## Reading a table of change in volume per atom and maximum gap near the Fermi level for zinc-doped crystals that contain phosphorus

Here we look at 8 zinc-doped crystals that contain phosphorus. For each one, the change in volume per atom and maximum gap near the Fermi level were computed with PBE, using VASP 6.6.1, and the results are collected in the table.

```
crystal	crystal structure	defect	change in volume (%)	max. gap near the Fermi level (eV)
Al2AsP	P3m1	Zn-doped, cell of 36 atoms	-0.147	1.615
AlP	zinc blende	Zn-doped, cell of 32 atoms	-0.096	1.581
GaAlP2	Pmc2_1	Zn-doped, cell of 32 atoms	-0.198	1.422
Al5In2P7	R3m	Zn-doped, cell of 42 atoms	-0.177	1.264
GaP	wurtzite	Zn-doped, +0.75% biaxial strain in the (0001) plane, cell of 36 atoms	-0.063	1.123
AlGaIn2P4	R3m	Zn-doped, cell of 32 atoms	-0.268	0.759
AlIn2AsP2	P3m1	Zn-doped, +1.5% biaxial strain in the (0001) plane, cell of 24 atoms	-0.337	0.548
AlGa5As5P	Pm	Zn-doped, cell of 24 atoms	-0.307	0.498
```

Of all the crystals listed, Zn-doped GaP has the largest change in volume per atom and Zn-doped AlIn2AsP2 the smallest change in volume per atom, with -0.063 % and -0.337 %. There is a tendency here, though not a strict law. A larger change in volume per atom generally goes with a larger maximum gap near the Fermi level. The trend breaks for Zn-doped GaP and Zn-doped Al2AsP: Zn-doped GaP has a larger change in volume per atom (-0.063 %, against -0.147 % for Zn-doped Al2AsP), but the maximum gap near the Fermi level of Zn-doped GaP is smaller, at 1.123 eV against 1.615 eV. The 3 crystals that contain arsenic have a mean change in volume per atom of -0.264 %. For the others the mean is -0.160 %.